# Density of states near the Fermi level and formation energy across crystals of three elements

For 9 crystals of three elements we calculated the density of states near the Fermi level and formation energy with PBE in CP2K, and the table collects those values. The mean atomic mass isn't something we calculated. It follows directly from the formula.

| crystal | structure | mean atomic mass (u) | DOS within 0.2 eV of the Fermi level (states/eV per atom) | formation energy (eV/atom) |
|---|---|---|---|---|
| TiRh4W | F-43m | 107 | 1.6 | 0.015 |
| CoCuSn2 | P-6m2 | 90 | 0.8 | 0.117 |
| Cr3MoN2 | Imm2 | 47 | 0.8 | −0.313 |
| Ti6Si2B | P-62m | 39 | 0.7 | −0.662 |
| Zr3Mo3Bi2 | R32 | 122 | 0.6 | 0.076 |
| ZrVCu6 | Pmm2 | 65 | 0.6 | 0.011 |
| B2SbN | P3m1 | 39 | 0.2 | 0.838 |
| AgInTe2 | R3m | 119 | 0.2 | −0.231 |
| BaMgGe | P4/nmm | 78 | 0.1 | −0.543 |

So here the formation energy doesn't follow the mean atomic mass in any obvious way. For formation energy, the two ends are B2SbN at 0.838 eV/atom and Ti6Si2B at −0.662 eV/atom.